Calculations with PBEsol in GPAW were carried out for 10 films with (101) faces. The table gives the resulting work function and surface energy.

| crystal | crystal structure | film | work function (eV) | surface energy (J/m²) |
|---|---|---|---|---|
| TlNi2Se2(101) | I4/mmm | 7.3 Å | 4.8 | 0.465 |
| ScGa4Mo2(101) | I4/mmm | 12.3 Å | 4.6 | 1.582 |
| TlNi2S2(101) | I4/mmm | 3.6 Å | 4.7 | 0.466 |
| Zr2Fe(101) | I4/mcm | 4.2 Å | 3.7 | 1.892 |
| MgHg2(101) | I4/mmm | 10.5 Å | 4.2 | 0.698 |
| BaCu2As2(101) | I4/mmm | 11.8 Å | 4.4 | 0.710 |
| ZnIn2(101) | I4/mcm | 8.4 Å | 4.1 | 0.593 |
| CuBi2(101) | I4/mcm | 6.6 Å | 4.2 | 0.391 |
| SrFe2As2(101) | I4/mmm | 7.4 Å | 3.5 | 1.363 |
| Ni2B(101) | I4/mcm | 6.4 Å | 5.0 | 2.667 |

For these crystals, knowing the work function gives little indication of the surface energy. Ni2B(101) shows the largest work function, 5.0 eV, whereas SrFe2As2(101) shows the smallest, 3.5 eV. The 3 crystals that contain nickel have a mean work function of 4.8 eV, the remaining ones a mean of 4.1 eV.